### Mean nearest-neighbour distance and density across crystals of space group C2/m

We run PBEsol calculations in GPAW on 13 crystals of space group C2/m and collect their mean nearest-neighbour distance and density in the table below.

```
crystal	mean nearest-neighbour distance (Å)	density (g/cm³)
Li4AlIn2As	2.658	4.269
NbSb2	2.834	8.450
Ti5S8	2.397	3.663
MgCd2	3.012	6.767
W3MoSi8	2.595	9.014
In2BiSbSe4	2.947	6.836
Li5TaO5	1.982	4.528
Sr2ZnTeO6	2.058	6.181
Si5Pb	2.393	4.232
NbPt2Te2Se4	2.580	8.464
Ti2NbMoS8	2.412	4.150
Ta3VC4	2.165	12.680
CuCrO2	1.882	5.812
```

Ta3VC4 has the highest density in the table, 12.680 g/cm³, and Ti5S8 has the lowest, 3.663 g/cm³. Mean nearest-neighbour distance goes up and down with no clear relation to density in these crystals.